### Surface energy, minimum direct gap and ionisation energy for films with (110) faces that contain fluorine

Given below: surface energy, minimum direct gap and ionisation energy of 7 films with (110) faces that contain fluorine. All values were calculated with PBEsol, using VASP 6.6.1.

| crystal | crystal structure | film | surface energy (J/m²) | minimum direct gap (eV) | ionisation energy (eV) |
|---|---|---|---|---|---|
| K2SiF6(110) | Fm-3m | 8.6 Å | 0.19 | 6.9 | 8.32 |
| CsKSiF6(110) | F-43m | 9.1 Å | 0.14 | 6.6 | 7.99 |
| LiAlF4(110) | P-43m | 11.7 Å | 0.29 | 6.6 | 9.72 |
| SrF2(110) | fluorite | 4.1 Å | 0.51 | 5.9 | 7.07 |
| MgF2(110) | rutile | 16.4 Å | 0.68 | 5.9 | 8.85 |
| MgZnHF3(110) | Cmcm | 9.0 Å | 0.57 | 5.2 | 7.70 |
| CaHF(110) | half-Heusler | 9.5 Å | 0.61 | 4.3 | 4.77 |

In most cases, the crystal with the higher surface energy has the smaller minimum direct gap. Counterexample: MgF2(110) and MgZnHF3(110). Surface energy: 0.68 J/m² and 0.57 J/m². Minimum direct gap: 5.9 eV and 5.2 eV. So MgF2(110) has the higher surface energy and yet the larger minimum direct gap. The largest minimum direct gap belongs to K2SiF6(110), at 6.9 eV. The smallest belongs to CaHF(110), at 4.3 eV.